Using Quantum ESPRESSO with PBE, we computed the mean nearest-neighbour distance and minimum direct gap of 9 films with (111) faces, and the table reports the results.

| crystal | crystal structure | film | mean nearest-neighbour distance (Å) | minimum direct gap (eV) |
|---|---|---|---|---|
| Rb2S(111) | – | 9 Å, Rb at the surface | 3.39 | 1.89 |
| RbKS(111) | – | 9 Å, K at the surface | 3.35 | 2.05 |
| BaCl2(111) | fluorite | 12.8 Å | 3.18 | 5.47 |
| K2PtCl6(111) | Fm-3m | 11.5 Å | 2.58 | 1.95 |
| SrF2(111) | fluorite | 16.9 Å | 2.52 | 6.49 |
| Si4Br(111) | – | 13 Å, H-capped, Br at the surface | 2.32 | 1.49 |
| Si4Cl(111) | – | 13 Å, H-capped, Cl at the surface | 2.25 | 1.53 |
| Ag2O(111) | Pn-3m | 8.3 Å | 2.09 | 0.52 |
| Cu2O(111) | Pn-3m | 5.0 Å | 1.85 | 0.79 |

Among these crystals, Rb2S(111) has the largest mean nearest-neighbour distance, 3.39 Å, and Cu2O(111) the smallest, 1.85 Å. In general, the minimum direct gap is larger where the mean nearest-neighbour distance is larger, with some exceptions. Compared with SrF2(111), Rb2S(111) has a larger mean nearest-neighbour distance (3.39 Å versus 2.52 Å) but a minimum direct gap that is smaller (1.89 eV versus 6.49 eV), contrary to the general tendency.